For 15 films with (010) faces that contain antimony, unnamed-code calculations at the PBEsol level give the ionisation energy, electron affinity and surface energy shown below.

<table>
<tr><th>crystal</th><th>crystal structure</th><th>film</th><th>ionisation energy (eV)</th><th>electron affinity (eV)</th><th>surface energy (J/m²)</th></tr>
<tr><td>ScGe2SbTe5(010)</td><td>Cm</td><td>5.9 Å</td><td>4.665</td><td>3.682</td><td>0.168</td></tr>
<tr><td>Ga3InSb2AsP(010)</td><td>Cm</td><td>10.5 Å</td><td>4.794</td><td>4.143</td><td>0.540</td></tr>
<tr><td>SbPO4(010)</td><td>P2_1/m</td><td>14.6 Å</td><td>6.829</td><td>3.151</td><td>0.169</td></tr>
<tr><td>Al2GaBSb2As2(010)</td><td>Cm</td><td>4.0 Å</td><td>5.305</td><td>3.966</td><td>0.545</td></tr>
<tr><td>Ga5SbAs4(010)</td><td>Cm</td><td>6.1 Å</td><td>4.913</td><td>4.825</td><td>0.675</td></tr>
<tr><td>AlIn4Sb5(010)</td><td>Cm</td><td>6.9 Å</td><td>4.678</td><td>4.570</td><td>0.487</td></tr>
<tr><td>Al2GaInSbAs3(010)</td><td>Cm</td><td>6.2 Å</td><td>5.057</td><td>4.865</td><td>0.679</td></tr>
<tr><td>GaSbP2(010)</td><td>Ima2</td><td>9.6 Å</td><td>4.558</td><td>4.033</td><td>0.390</td></tr>
<tr><td>AlGa4SbAs4(010)</td><td>Cm</td><td>8.2 Å</td><td>4.943</td><td>4.080</td><td>0.666</td></tr>
<tr><td>AlIn4Sb2P3(010)</td><td>R3m</td><td>4.3 Å</td><td>5.240</td><td>3.665</td><td>0.466</td></tr>
<tr><td>Ga4SbAsP2(010)</td><td>Cm</td><td>8.0 Å</td><td>5.024</td><td>4.118</td><td>0.666</td></tr>
<tr><td>NaCdSb(010)</td><td>Pnma</td><td>11.8 Å</td><td>3.904</td><td>3.662</td><td>0.435</td></tr>
<tr><td>Al3SbAsP(010)</td><td>Cm</td><td>4.1 Å</td><td>5.580</td><td>3.817</td><td>0.629</td></tr>
<tr><td>CdSbS2Br(010)</td><td>C2/m</td><td>5.9 Å</td><td>5.750</td><td>4.757</td><td>0.528</td></tr>
<tr><td>GaIn4Sb3As2(010)</td><td>Cm</td><td>4.4 Å</td><td>4.914</td><td>3.736</td><td>0.387</td></tr>
</table>

As surface energy rises, electron affinity mostly rises too. Against this tendency, the surface energy of AlGa4SbAs4(010) exceeds that of CdSbS2Br(010) (0.666 J/m² against 0.528 J/m²), while its electron affinity is smaller: 4.080 eV against 4.757 eV. Surface energy ranges from 0.168 J/m² for ScGe2SbTe5(010) to 0.679 J/m² for Al2GaInSbAs3(010).